I calculated the mean nearest-neighbour distance and maximum zone-centre phonon frequency without LO shift of 10 crystals that contain cobalt with MACE-MPA-0, using MACE 0.3.16, and the values are collected in the table below. I added the mean atomic mass for comparison, but it comes straight from the formula rather than from the calculations.

```
crystal     structure  mean nearest-neighbour distance (Å)  mean atomic mass (u)  max. phonon at Γ, no LO shift (cm⁻¹)
CoAg2Sn          Pmm2                                 2.81                 98.35                                175.90
Fe4Co3           R-3m                                 2.52                 57.17                                210.82
Co3Cu3Sn2        Pmm2                                 2.59                 75.61                                212.98
MnCo5Pt2       I4/mmm                                 2.61                 92.47                                230.71
Co5NiIr2         C2/m                                 2.56                 92.22                                236.07
Co4CuPdPt2       P2/m                                 2.61                 99.48                                243.21
Ta2Co9W           R3m                                 2.49                 89.68                                280.14
Al2CoO4        spinel                                 1.94                 25.27                                694.96
MnCo2NiB4          Pm                                 1.96                 34.34                                709.07
MgCoGe2N4          Cm                                 1.88                 35.57                                784.73
```

There is a loose tendency for crystals with a higher maximum zone-centre phonon frequency without LO shift to have a smaller mean nearest-neighbour distance. I'd point out Co4CuPdPt2 and Fe4Co3 as a counterexample. Co4CuPdPt2 has a maximum zone-centre phonon frequency without LO shift of 243.21 cm⁻¹ and Fe4Co3 one of 210.82 cm⁻¹, while their mean nearest-neighbour distances are 2.61 Å and 2.52 Å, so the mean nearest-neighbour distance of Co4CuPdPt2 is larger. Of all the crystals here, MgCoGe2N4 has the highest maximum zone-centre phonon frequency without LO shift, 784.73 cm⁻¹, and CoAg2Sn the lowest maximum zone-centre phonon frequency without LO shift, 175.90 cm⁻¹.